Calculations with optB88-vdW in SIESTA were carried out for 8 crystals that contain cobalt, and the resulting shear modulus, maximum atomic spin moment, Poisson's ratio and density are collected in the table.

| crystal | structure | shear modulus (GPa) | max. spin moment of an atom (μB) | Poisson's ratio | density (g/cm³) |
|---|---|---|---|---|---|
| FeCo | CsCl type | 80 | 2.79 | 0.3029 | 8.3 |
| TiCo2Sn | Heusler | 74 | 1.01 | 0.3169 | 8.4 |
| CoCl2 | CdI2 type | 12 | 2.51 | 0.3120 | 3.5 |
| CoCl2 | R-3m | 13 | 2.51 | 0.3140 | 3.5 |
| CoIr | P4/mmm | 155 | 0.86 | 0.2644 | 16.5 |
| CoPt3 | Cu3Au type | 81 | 1.91 | 0.3371 | 18.1 |
| TiMnCo2 | Heusler | 75 | 3.15 | 0.3096 | 7.4 |
| AlCo3 | Cu3Au type | 41 | 1.26 | 0.3965 | 7.4 |

On the whole, density increases along with shear modulus: where the shear modulus is higher, the density is usually higher too. Exceptions exist, such as FeCo compared with TiCo2Sn. The shear modulus of FeCo (80 GPa) is higher than that of TiCo2Sn (74 GPa), but its density (8.3 g/cm³) is lower than 8.4 g/cm³. A pair with nearly identical shear modulus is FeCo and CoPt3, at 80 GPa and 81 GPa. Their values of density, 8.3 g/cm³ and 18.1 g/cm³, are quite different.